## Results table: density and volume per atom of crystals that contain carbon

Calculated with PET-MAD-S 1.6 in UPET, the density and volume per atom of 14 crystals that contain carbon are collected in the table below. Unlike the other columns, the mean atomic mass is taken from the formula rather than calculated.

```
crystal            density (g/cm³)  mean atomic mass (u)  volume per atom (Å³)
Na2CO3 (P6_3/mcm)              2.7                 17.66                10.695
Si5C3 (Cm)                     3.0                 22.06                12.347
Si3GeC6 (Cm)                   3.9                 22.90                 9.738
Si3SnC4 (Amm2)                 4.4                 31.38                11.741
Ti2CN (P-3m1)                  5.1                 30.44                 9.842
Nb4VC2N3 (P-6m2)               7.6                 48.86                10.741
TaSiC2 (P3m1)                  7.9                 58.26                12.246
Zr3Hf3C4N2 (P321)              9.8                 73.77                12.463
WMoC2 (Pmm2)                  12.0                 75.95                10.475
TiTa3C4 (Pm-3m)               12.2                 79.85                10.883
Hf6CN5 (P-3m1)                13.5                 96.08                11.784
W4MoC5 (Cm)                   14.1                 89.14                10.509
Ta3WC4 (C2/m)                 14.8                 96.84                10.893
Re2C (P6_3/mmc)               18.4                128.14                11.561
```

At the top of the volume per atom range sits Zr3Hf3C4N2 with 12.463 Å³. At the bottom is Si3GeC6 with 9.738 Å³. Sorting by volume per atom does not bring the mean atomic masses into any recognisable pattern. Si3SnC4 and Hf6CN5 have nearly the same volume per atom (11.741 Å³ and 11.784 Å³) but clearly different mean atomic masses (31.38 u and 96.08 u).